We calculated the densities of 8 crystals that contain oxygen. The calculations used LDA and were run in VASP. The formula alone gives the mean atomic mass. No calculation was needed for it.

```
crystal,structure,density (g/cm³),mean atomic mass (u)
CuO,P4/nmm,5.95,40
CO2,Pnnm,3.07,15
HfO2,fluorite,11.32,70
KCdCO3F,P-6m2,4.12,33
GaO,P6_3/mmc,5.79,43
BiClO,P4/nmm,8.13,87
Ta3Au2AsO13,Cm,7.93,64
SiO2,I-42d,2.26,20
```

As a tendency, the mean atomic mass is higher in crystals whose density is higher. Compare CuO with GaO. The density is 5.95 g/cm³ for CuO and 5.79 g/cm³ for GaO. The mean atomic mass is 40 u for CuO and 43 u for GaO, so it is lower for the crystal with the higher density.

Divide the mean atomic mass by the volume per atom to get the density. If mass is in u and volume in Å³, a factor of 1.6605 gives g/cm³. The density is highest for HfO2 (11.32 g/cm³) and lowest for SiO2 (2.26 g/cm³).